Computed maximum atomic spin moment and maximum gap near the Fermi level for point defects in crystals that contain zinc

Table 1 lists the maximum atomic spin moment and maximum gap near the Fermi level of 13 point defects in crystals that contain zinc. I calculated all values with mBJ in VASP. Before these calculations, I had relaxed all structures with PBEsol.

| crystal | crystal structure | defect | max. spin moment of an atom (μB) | max. gap near the Fermi level (eV) |
|---|---|---|---|---|
| Mg3ZnF8 | C2/m | 16.7% Na | 0.278 | 8.98 |
| Mg3ZnO4 | R-3m | N-doped, cell of 32 atoms | 0.531 | 3.73 |
| TiZnO3 | R3c | 12.5% Al | 0.496 | 3.27 |
| MgZnO2 | P-4m2 | Zn vacancy, cell of 31 atoms | 0.404 | 3.14 |
| Mg3ZnSn2O8 | R-3m | Al-doped, cell of 28 atoms | 0.182 | 2.90 |
| Mg3ZnS4 | Cmmm | Zn vacancy, cell of 31 atoms | 0.223 | 2.76 |
| Mg3Zn2O5 | C2/m | Ag-doped, cell of 30 atoms | 0.455 | 2.57 |
| Zn4SeS3 | Pmm2 | As-doped, cell of 32 atoms | 0.320 | 2.25 |
| MgZn2CdS4 | Amm2 | Bi-doped, cell of 32 atoms | 0.366 | 1.56 |
| Zn3HgSe2S2 | Amm2 | 12.5% Sb | 0.259 | 1.33 |
| Zn2TeSe | R3m | 14.3% Bi | 0.304 | 1.31 |
| ZnO | Imm2 | 25% N, −4.5% biaxial strain in the (110) plane | 0.492 | 0.78 |
| ZnGeN2 | R3m | Si-doped, −0.8% biaxial strain in the (0001) plane, cell of 28 atoms | 0.280 | 0.73 |

Across this set, the maximum atomic spin moment does not follow the maximum gap near the Fermi level in any clear way. Averaged over the 6 crystals that contain oxygen, the maximum atomic spin moment is 0.427 μB. For the other crystals the mean is 0.290 μB.